Shear modulus and volume per atom of crystals of three elements

For 17 crystals of three elements, the shear modulus and volume per atom were calculated at the PET-MAD-S 1.6 level using UPET 0.3.1. The results are collected in the following table. The mean atomic mass follows from the formula alone and is not computed.

| crystal | mean atomic mass (u) | shear modulus (GPa) | volume per atom (Å³) |
|---|---|---|---|
| GaAlAs2 (P4/mmm) | 61.64 | 42 | 18.6 |
| Sc8TeSe7 (C2/m) | 65.00 | 48 | 21.0 |
| InAu3Ge4 (P-3m1) | 124.53 | 12 | 20.8 |
| SiC3N4 (Pm) | 15.02 | 211 | 7.4 |
| Zr6CN3 (R3) | 60.14 | 115 | 14.7 |
| InAuSe2 (P3m1) | 117.43 | 10 | 28.1 |
| Nb2WMo3 (P3m1) | 109.58 | 78 | 16.5 |
| GaInAs2 (P-4m2) | 83.60 | 32 | 25.6 |
| CaWO4 (I4_1/amd) | 47.99 | 30 | 15.1 |
| CsScCl3 (cubic perovskite) | 56.84 | 21 | 27.0 |
| Ca3La3Pb2 (R-3m) | 118.92 | 18 | 32.7 |
| SrZnSi3 (I4mm) | 47.45 | 28 | 19.0 |
| AlInP2 (Cm) | 50.94 | 38 | 23.0 |
| Li3NbS4 (P-43m) | 30.25 | 4 | 28.0 |
| InAu3Bi4 (P-3m1) | 192.71 | 16 | 27.1 |
| SiPbP2 (P3m1) | 74.31 | 9 | 27.7 |
| GeSeS (C2) | 61.22 | 15 | 26.2 |

- The shear modulus and the volume per atom tend to run in opposite directions: where the shear modulus is higher, the volume per atom is usually smaller.
- The trend does not hold for every pair. Sc8TeSe7 has the higher shear modulus (48 GPa against 30 GPa), yet its volume per atom is larger than that of CaWO4 (21.0 Å³ against 15.1 Å³).
- Averaged over the 3 crystals that contain silicon, the shear modulus is 83 GPa, compared with 34 GPa for the remaining crystals.
- At one end of the shear modulus range stands SiC3N4 with 211 GPa. At the other end stands Li3NbS4 with 4 GPa.